**Calculated density and volume per atom for crystals of space group P6/mmm**

Using the unnamed code with r2SCAN, we computed the density and volume per atom of 13 crystals of space group P6/mmm. The table summarizes the results. Mean atomic masses come from the chemical formulas, not from the calculations.

| crystal | density (g/cm³) | mean atomic mass (u) | volume per atom (Å³) |
|---|---|---|---|
| Co | 9.06 | 58.9 | 10.8 |
| K | 0.85 | 39.1 | 76.6 |
| Ru | 12.13 | 101.1 | 13.8 |
| ZrSi2 | 4.92 | 49.1 | 16.6 |
| Cd2Ru | 10.33 | 108.6 | 17.5 |
| Tl | 11.16 | 204.4 | 30.4 |
| AlSe2 | 4.77 | 61.6 | 21.5 |
| Mo | 9.66 | 96.0 | 16.5 |
| Zr | 6.55 | 91.2 | 23.1 |
| Na | 1.00 | 23.0 | 38.0 |
| Al2Cu | 4.30 | 39.2 | 15.1 |
| W | 17.77 | 183.8 | 17.2 |
| BaAu2H2 | 10.50 | 106.7 | 16.9 |

As the density rises, the mean atomic mass mostly rises too, though not in every case. Despite a density of 12.13 g/cm³, higher than the 10.33 g/cm³ of Cd2Ru, Ru has a mean atomic mass of 101.1 u, which is lower than the 108.6 u of Cd2Ru. Despite heavier atoms, Cd2Ru is less dense than Ru. Each atom takes up 17.5 Å³, against 13.8 Å³, and that accounts for the difference.